### Crystals that contain titanium and their calculated formation energy and mean nearest-neighbour distance

For 9 crystals that contain titanium we calculated the formation energy and mean nearest-neighbour distance with PBE in Quantum ESPRESSO 7.5, and the table collects the results.

| crystal | formation energy (eV/atom) | mean nearest-neighbour distance (Å) |
|---|---|---|
| TiCO4 (I4_1/amd) | -1.9790 | 1.503 |
| Ti2VW3N6 (Imm2) | -0.9605 | 2.134 |
| PbTiO3 (I4/mcm) | -2.2867 | 2.131 |
| ZrTi2N3 (Immm) | -1.6974 | 2.142 |
| TiTl2CdTe4 (I-42m) | -0.4430 | 2.884 |
| ZrTiO2 (P-6) | -2.5707 | 2.110 |
| HfTiCo3Si3Ge (Pm) | -0.4429 | 2.391 |
| TiCrS3 (R3c) | -1.0288 | 2.394 |
| Ti3MoSi4 (Pm) | -0.6396 | 2.475 |

The mean nearest-neighbour distance and the formation energy mostly go up together here. Where the mean nearest-neighbour distance is larger, the formation energy is usually higher too. One pair that breaks the pattern is Ti3MoSi4 and HfTiCo3Si3Ge. The mean nearest-neighbour distance of Ti3MoSi4 is 2.475 Å and that of HfTiCo3Si3Ge is 2.391 Å, yet the formation energy of Ti3MoSi4, -0.6396 eV/atom, is lower than the -0.4429 eV/atom of HfTiCo3Si3Ge. Ti2VW3N6 (2.134 Å) and ZrTiO2 (2.110 Å) are close in mean nearest-neighbour distance. In formation energy they are clearly apart, at -0.9605 eV/atom and -2.5707 eV/atom.